For 10 films that contain oxygen, we calculated the ionisation energy, electron affinity and minimum direct gap with HSE03 in the unnamed code, and the results are collected below. The crystal structures were relaxed beforehand with PBE.

```
crystal          crystal structure                    film  ionisation energy (eV)  electron affinity (eV)  minimum direct gap (eV)
TiWO5(100)                  Pmn2_1                   7.6 Å                     7.9                   4.561                      3.6
ZnAlInO4(11-20)                R3m                   4.9 Å                     6.5                   4.037                      2.5
CO2(100)                  P4_12_12                  10.2 Å                    10.6                   3.686                      7.0
CaZn2CdO4(110)                   –  9 Å, Ca at the surface                     4.5                   3.128                      2.4
V2Tl4O7(10-10)               P-3m1                  15.8 Å                     6.1                   2.777                      3.4
ScTaO4(010)                   C2/c                  16.2 Å                     7.5                   2.621                      5.0
Sr2ZrSnO6(100)              P4/mbm                   5.8 Å                     6.3                   2.382                      4.0
NaNbO3(10-11)                  R-3                  17.9 Å                     7.5                   2.380                      5.2
SrZn2CdO4(110)                   –  9 Å, Sr at the surface                     2.9                   1.972                      1.9
SrTiO3(100)                 I4/mcm                   5.6 Å                     6.3                   1.895                      4.4
```

There is a general tendency here: where the minimum direct gap is larger, the ionisation energy is usually higher as well. One exception is SrTiO3(100) against TiWO5(100): SrTiO3(100) has the larger minimum direct gap (4.4 eV against 3.6 eV), yet its ionisation energy is lower, at 6.3 eV compared with 7.9 eV. The ionisation energy is highest for CO2(100) and lowest for SrZn2CdO4(110), at 10.6 eV and 2.9 eV respectively.